# Density and minimum optical phonon frequency for a set of crystals of four elements

I calculated density and minimum optical phonon frequency for 10 crystals of four elements with SevenNet-l3i5, using SevenNet. The results are collected in the table below.

```
crystal     structure  density (g/cm³)  min. optical phonon at Γ (cm⁻¹)
Co2ReWO8           P2             7.48                            36.11
ZrHfPb2O6        I4mm             8.72                           -50.47
BaSrTi2O6        Amm2             5.34                           -40.58
Sr2ZrRuO6        Pmna             5.70                           -98.97
La2TiVS6        Fm-3m             4.58                          -158.13
Cu2Ir2W3Mo         Pm            16.37                            57.66
SrHfAl2O6       I-42m             6.71                          -211.52
Sr2PtTeO6        I4/m             7.09                           -78.13
TaNb2VO10        P4mm             3.68                          -192.55
CoNiIrMo         Pmmm            13.12                            56.66
```

The highest density in the table belongs to Cu2Ir2W3Mo (16.37 g/cm³), the lowest to TaNb2VO10 (3.68 g/cm³). Sorting by density shows a tendency: the crystals with a higher density mostly have a higher minimum optical phonon frequency. SrHfAl2O6 and BaSrTi2O6 are an exception. SrHfAl2O6 has the higher density (6.71 g/cm³ against 5.34 g/cm³). Yet its minimum optical phonon frequency is lower, at -211.52 cm⁻¹ against -40.58 cm⁻¹.

Where the phonon table shows a negative frequency, the mode is in fact imaginary. This tells me the structure cannot remain stable in this form.